# Crystals that contain oxygen, calculated net spin moment per atom, band gap on the k-point mesh and formation energy

The 10 crystals that contain oxygen in the table come with their net spin moment per atom, band gap on the k-point mesh and formation energy. These are PBE+U results from VASP. Zero stands for any gap under 0.1 eV. Note on the mass column: these values come from the formulas, not from the calculations.

| crystal | structure | net moment per atom (μB) | mean atomic mass (u) | gap on the k-point mesh (eV) | formation energy (eV/atom) |
|---|---|---|---|---|---|
| Mn3Pd4O6F6 | I-43m | 0.41 | 42 | 0.0 | −1.462 |
| HfMn4Pb5O15 | Cmm2 | 0.49 | 67 | 0.0 | −1.881 |
| Li2Mn2BiO6 | C2/m | 0.64 | 39 | 0.3 | −1.903 |
| BeFe5O8 | F-43m | 1.00 | 30 | 0.6 | −1.786 |
| Ca4VBi5O13 | Pm | 0.09 | 64 | 1.3 | −2.306 |
| Zn2CoSe2O9 | P2_1/m | 0.21 | 35 | 1.6 | −1.337 |
| Fe3NiBi8O16 | C2 | 0.07 | 77 | 1.6 | −1.540 |
| VAlPbO4 | Cmce | 0.00 | 50 | 1.8 | −2.475 |
| V3Zn2CrO8 | R3m | 0.00 | 33 | 1.9 | −2.339 |
| Li3NbFe4O8 | C2/m | 0.00 | 29 | 2.1 | −2.074 |

Among the entries, 3 contain manganese. Their band gap on the k-point mesh averages 0.1 eV, while the other crystals average 1.6 eV. Where the band gap on the k-point mesh is larger, the net spin moment per atom is usually smaller. BeFe5O8 and Mn3Pd4O6F6 go against this tendency. BeFe5O8 has the larger band gap on the k-point mesh (0.6 eV against 0.0 eV), but its net spin moment per atom is larger (1.00 μB against 0.41 μB).